Crystals that contain rhodium, calculated phonon-limited resistivity at 300 K, density and electron–phonon coupling constant

The table lists phonon-limited resistivity at 300 K, density and electron–phonon coupling constant for 8 crystals that contain rhodium, calculated with PBEsol in the unnamed plane-wave code.

| crystal | structure | resistivity from phonons at 300 K (μΩ cm) | density (g/cm³) | electron–phonon coupling λ |
|---|---|---|---|---|
| RhRu2 | CdI2 type | 8.49 | 12.585 | 0.57 |
| RhIr | R-3m | 5.15 | 17.798 | 0.40 |
| Pt3Rh | P4/mmm | 9.75 | 19.495 | 0.52 |
| TiAl2Rh | P4/mmm | 24.18 | 5.841 | 0.49 |
| Al2CuRh | P3m1 | 11.22 | 6.581 | 0.41 |
| In3Rh2 | P-3m1 | 14.93 | 9.685 | 0.42 |
| Al5Rh | I4/mcm | 35.25 | 4.031 | 0.36 |
| VRh3 | P6_3/mmc | 11.46 | 11.300 | 0.28 |

On the whole, density runs against phonon-limited resistivity at 300 K: the higher the phonon-limited resistivity at 300 K, the lower the density, with exceptions. Pt3Rh and RhRu2 go against this: Pt3Rh has the higher phonon-limited resistivity at 300 K (9.75 μΩ cm against 8.49 μΩ cm) but the higher density (19.495 g/cm³ against 12.585 g/cm³). Of all entries, Al5Rh has the highest phonon-limited resistivity at 300 K, 35.25 μΩ cm, and RhIr the lowest phonon-limited resistivity at 300 K, 5.15 μΩ cm.